Crystals that contain iodine and their calculated band gap, bulk modulus and shear modulus

For 16 crystals that contain iodine, the band gap, bulk modulus and shear modulus were calculated with PBE+D3(BJ), using VASP, and are collected in the table that follows.

| crystal | structure | band gap (eV) | bulk modulus (GPa) | shear modulus (GPa) |
|---|---|---|---|---|
| HgIBr | P-4m2 | 0.9 | 14.8 | 5.0 |
| SbAsI3Cl3 | P3 | 2.4 | 6.7 | 5.1 |
| MgCdI2Br2 | Pmm2 | 2.3 | 13.8 | 5.7 |
| ZrHfI4Cl4 | P2 | 1.9 | 10.3 | 5.7 |
| InSbI3Cl3 | P3 | 2.0 | 11.4 | 6.0 |
| Sb2I3Cl3 | P31m | 2.2 | 10.9 | 6.0 |
| SnPb3I8 | P2/m | 2.0 | 13.4 | 6.4 |
| BiSbI6 | R3 | 2.1 | 11.8 | 7.0 |
| CdPbI4 | P3m1 | 1.9 | 15.4 | 7.3 |
| Bi2PICl2 | Pmn2_1 | 1.0 | 19.9 | 8.7 |
| Mg2AsI | R3m | 0.8 | 26.6 | 9.9 |
| Mg4I5Br3 | Cm | 3.6 | 17.8 | 10.2 |
| MgZnI4 | P2/m | 2.0 | 19.2 | 10.4 |
| Zn2PI | R3m | 0.9 | 35.2 | 12.8 |
| La2GeI2 | C2/m | 0.3 | 24.5 | 14.1 |
| RhAsI | P3m1 | 0.0 | 58.7 | 21.7 |

In most cases, the crystals whose bulk modulus is higher are also those whose shear modulus is higher. Consider, as a counterexample, HgIBr and Sb2I3Cl3. The bulk modulus is 14.8 GPa for HgIBr and 10.9 GPa for Sb2I3Cl3, whereas the shear modulus is 5.0 GPa and 6.0 GPa, so the shear modulus of HgIBr is lower despite its higher bulk modulus. The mean bulk modulus is 30.7 GPa among the 3 crystals that contain arsenic and 16.8 GPa among the rest. The bulk modulus ranges from 6.7 GPa for SbAsI3Cl3 to 58.7 GPa for RhAsI.